Calculations with optB86b-vdW in VASP 6.6.1 provide the electron affinity, minimum direct gap and ionisation energy of the 7 sheets that contain sulfur compiled below. Geometries were taken from a prior relaxation with PBE+D3(BJ).

| crystal | form | electron affinity (eV) | minimum direct gap (eV) | ionisation energy (eV) |
|---|---|---|---|---|
| MoS2 | parallel, S over S | 4.3 | 1.8 | 5.9 |
| GaS | 3 layers | 4.1 | 1.9 | 6.0 |
| HfS3 | 2 layers | 5.0 | 1.1 | 6.0 |
| PtSnS4 | single layer | 5.0 | 1.7 | 6.2 |
| InS | 2 layers | 4.9 | 1.4 | 6.3 |
| HfS2 | 2 layers | 5.3 | 2.0 | 6.5 |
| SnS2 | single layer | 5.4 | 1.8 | 6.9 |

For the majority of entries, a higher ionisation energy is accompanied by a larger electron affinity. The tendency does not hold for InS relative to HfS3: with 6.3 eV against 6.0 eV, InS has the higher ionisation energy, but its electron affinity of 4.9 eV is smaller than that of HfS3, 5.0 eV.